## Values of gap between filled and empty levels and substitution energy for arsenic-doped crystals

Here we look at 9 arsenic-doped crystals. For each one the table gives gap between filled and empty levels and substitution energy, calculated with LDA using Quantum ESPRESSO.

| crystal | crystal structure | defect | gap between filled and empty levels (eV) | substitution energy (eV) |
|---|---|---|---|---|
| AlN | wurtzite | As-doped, cell of 36 atoms | 2.84 | 5.73 |
| AlGa4P5 | R3m | As-doped, cell of 30 atoms | 1.40 | 0.31 |
| ZrGeO4 | F222 | As-doped, +1.5% biaxial strain in the (110) plane, cell of 30 atoms | 0.33 | 7.44 |
| Al2Ga2SbP3 | R3m | As-doped, cell of 32 atoms | 0.29 | −1.01 |
| NbAlO4 | Cmmm | As-doped, cell of 24 atoms | 0.05 | 8.53 |
| AlGaPN | P3m1 | As-doped, −1% biaxial strain in the (0001) plane, cell of 32 atoms | 0.00 | 0.70 |
| SiGe | Pmm2 | As-doped, cell of 24 atoms | 0.00 | 0.50 |
| Ge7Sn | P3m1 | As-doped, cell of 32 atoms | 0.00 | 0.36 |
| Mg3SeS2 | C2/m | As-doped, +2% biaxial strain in the (11-20) plane, cell of 24 atoms | 0.00 | 3.22 |

It helps to look at a subset. Among the crystals, 5 contain aluminium. Their mean gap between filled and empty levels is 0.92 eV, against 0.08 eV for the remaining ones. Put the gap between filled and empty levels column next to the substitution energy column and no pattern appears. In this set there is no clear link between them.